This table gives calculated values of density and lattice parameter a for 15 crystals of space group Pm-3n. The calculations were done with PBE in VASP.

```
crystal  density (g/cm³)  a (Å)
Cr3Ge               7.89  4.582
V3Co                7.00  4.648
V3Al                5.37  4.808
Mo3Ge               9.80  4.963
Ti3Pt               8.79  5.040
Nb3Si               7.64  5.110
Nb3Rh               9.23  5.160
Nb3Ge               8.49  5.161
Ti3Hg               8.15  5.195
Nb3Sn               8.79  5.316
ZnNi3O4             6.59  5.361
Nb3Pb              10.43  5.369
ZnO                 4.44  5.671
In3Au               9.06  5.832
Na                  1.04  6.653
```

- Of the crystals in the table, Nb3Pb has the highest density, at 10.43 g/cm³, and Na has the lowest, at 1.04 g/cm³.
- Knowing the density of a crystal in this table tells us little about its lattice parameter a.
- Look at Nb3Si 7.64 g/cm³, Nb3Ge 8.49 g/cm³, Nb3Sn 8.79 g/cm³, Nb3Pb 10.43 g/cm³. Here one element is replaced by the next one down its group each time, and the density goes up with every step.